# Band gaps across crystals that contain gallium, computed values

This report covers 9 crystals that contain gallium. Their band gaps were obtained from PW91 calculations carried out with VASP. We did not relax the structures with the same method. They had been relaxed with PBE before these calculations. We list the mean atomic mass as well, but it is fixed by the formula and not computed in these runs.

| crystal | structure | mean atomic mass (u) | band gap (eV) |
|---|---|---|---|
| GaInN2 | P-4m2 | 53.14 | 0.21 |
| GaAlSb2 | Cm | 85.06 | 0.48 |
| GaInSbN | P222_1 | 80.08 | 0.00 |
| V3Mn3Ga2N2 | P-4m2 | 48.51 | 0.00 |
| Ga3InN4 | P-43m | 47.50 | 0.85 |
| GaAlN2 | Pca2_1 | 31.18 | 2.85 |
| GaInAg9Bi | P3m1 | 113.70 | 0.00 |
| Ca2Ga2O5 | Ima2 | 33.29 | 2.18 |
| Zr3TiAl3Ga | Pm | 59.03 | 0.00 |

There is a tendency in the table: a larger band gap mostly comes with a lower mean atomic mass. The tendency does not hold for GaAlSb2 and V3Mn3Ga2N2. The band gap of GaAlSb2 is larger, 0.48 eV compared with 0.00 eV, but its mean atomic mass, 85.06 u, is higher than that of V3Mn3Ga2N2, 48.51 u.